## Calculated shear modulus, longitudinal speed of sound, density and transverse speed of sound of crystals that contain cadmium

The shear modulus, longitudinal speed of sound, density and transverse speed of sound in this table rest on calculations with LDA in CP2K 2026.2 and cover 7 crystals that contain cadmium.

<table>
<tr><th>crystal</th><th>structure</th><th>shear modulus (GPa)</th><th>longitudinal speed of sound (km/s)</th><th>density (g/cm³)</th><th>transverse speed of sound (km/s)</th></tr>
<tr><td>Cd2Ge</td><td>antifluorite</td><td>11</td><td>3.21</td><td>7.447</td><td>1.2</td></tr>
<tr><td>Cd4Te3Se</td><td>Amm2</td><td>15</td><td>3.39</td><td>5.914</td><td>1.6</td></tr>
<tr><td>CdHgSeS</td><td>Pmm2</td><td>16</td><td>3.48</td><td>6.729</td><td>1.5</td></tr>
<tr><td>ZnCd2HgSe4</td><td>Cm</td><td>18</td><td>3.58</td><td>6.406</td><td>1.7</td></tr>
<tr><td>Cd2TeS</td><td>R3m</td><td>16</td><td>3.63</td><td>5.550</td><td>1.7</td></tr>
<tr><td>Cd4TeSeS2</td><td>P3m1</td><td>16</td><td>3.74</td><td>5.469</td><td>1.7</td></tr>
<tr><td>AlCd</td><td>R-3m</td><td>16</td><td>3.86</td><td>6.230</td><td>1.6</td></tr>
</table>

The table places Cd2Ge at the top in density with 7.447 g/cm³ and Cd4TeSeS2 at the bottom with 5.469 g/cm³. A higher density generally goes along with a lower transverse speed of sound in this table, although the trend is not strict. Against the trend, the transverse speed of sound of ZnCd2HgSe4 is higher than that of Cd4Te3Se, 1.7 km/s against 1.6 km/s, although its density is higher, 6.406 g/cm³ against 5.914 g/cm³. A mean density of 5.644 g/cm³ holds for the 3 crystals that contain tellurium, against 6.703 g/cm³ for the rest.

Calculations with LDA usually underestimate volumes slightly. The densities are then slightly too high. The calculations leave open whether all of these crystals can be made, and some of them exist only on paper.